# Crystals of space group C2, minimum optical phonon frequency, maximum zone-centre phonon frequency without LO shift and formation energy

We calculated minimum optical phonon frequency, maximum zone-centre phonon frequency without LO shift and formation energy for 15 crystals of space group C2 with PET-OMAD-S, running UPET 0.3.1. The values follow.

```
crystal      min. optical phonon at Γ (cm⁻¹)  max. phonon at Γ, no LO shift (cm⁻¹)  formation energy (eV/atom)
Sc4Te3Se3                              70.15                                 246.1                      -1.314
TaNb2P3                               109.56                                 395.8                      -1.079
Ta2Nb2AsP3                            105.20                                 391.6                      -0.959
TiMoSi2Ge2                            137.72                                 385.6                      -0.469
In2Cu2Se3S                             55.86                                 290.0                      -0.428
Ta2SiGe3                              111.41                                 348.4                      -0.363
ScTaGa2Si2                             98.07                                 351.9                      -0.358
Ga3In5Te8                              25.08                                 200.0                      -0.226
In7As2P5                               59.37                                 331.2                      -0.200
Zn4SiSn3As8                            43.27                                 371.4                      -0.128
BiSbTe2Se                              30.47                                 177.6                      -0.123
Sb4Te3Se3                              30.77                                 183.4                      -0.086
NaLiGe2                                35.77                                 410.2                      -0.085
Si5Ge6Pb                               50.76                                 391.5                       0.086
Ti2CuW3                                35.06                                 290.9                       0.212
```

A higher formation energy tends to go with a lower minimum optical phonon frequency, with some exceptions. Si5Ge6Pb and Ga3In5Te8 go against this tendency. The formation energy of Si5Ge6Pb is 0.086 eV/atom and that of Ga3In5Te8 is -0.226 eV/atom, but the minimum optical phonon frequency of Si5Ge6Pb, 50.76 cm⁻¹, is higher than that of Ga3In5Te8, 25.08 cm⁻¹. The highest minimum optical phonon frequency is that of TiMoSi2Ge2, at 137.72 cm⁻¹, and the lowest is that of Ga3In5Te8, at 25.08 cm⁻¹. For the 4 crystals that contain tantalum, the minimum optical phonon frequency averages 106.06 cm⁻¹. The remaining crystals average 52.21 cm⁻¹.